### Ionisation energy, band gap and electron affinity, films that contain fluorine

The ionisation energy, band gap and electron affinity of 8 films that contain fluorine were calculated with PBEsol, using Quantum ESPRESSO 7.5, and are given in the table.

| crystal | crystal structure | film | ionisation energy (eV) | band gap (eV) | electron affinity (eV) |
|---|---|---|---|---|---|
| CaF2(001) | Pnma | 10.4 Å | 7.8 | 6.60 | 1.2 |
| CsF(110) | rock salt | 10.5 Å | 5.2 | 4.39 | 0.8 |
| Cs5Cl3F2(110) | – | 14 Å, F at the surface | 4.4 | 3.68 | 0.7 |
| GaF3(10-10) | R-3c | 7.2 Å | 9.6 | 3.64 | 5.9 |
| PbF2(111) | fluorite | 3.4 Å | 6.7 | 3.53 | 3.2 |
| ZrNF(001) | P2_1/c | 5.3 Å | 3.0 | 1.42 | 1.5 |
| Sr10H2N5F3(001) | – | 13 Å, H at the surface | 2.6 | 1.32 | 1.3 |
| Sr2NF(001) | – | 13 Å, F at the surface | 2.6 | 1.00 | 1.6 |

The band gap of CaF2(001), 6.60 eV, is the largest in the table. That of Sr2NF(001), 1.00 eV, is the smallest. A higher ionisation energy generally goes with a larger band gap here, though not in every case. GaF3(10-10) and CsF(110) go against this: GaF3(10-10) has the higher ionisation energy (9.6 eV against 5.2 eV) but the smaller band gap (3.64 eV against 4.39 eV). A further exception is PbF2(111) versus Cs5Cl3F2(110). Despite the higher ionisation energy of PbF2(111), 6.7 eV against 4.4 eV, its band gap is smaller, 3.53 eV against 3.68 eV. Mean band gap: 1.25 eV for the 3 crystals that contain nitrogen, 4.37 eV for the others.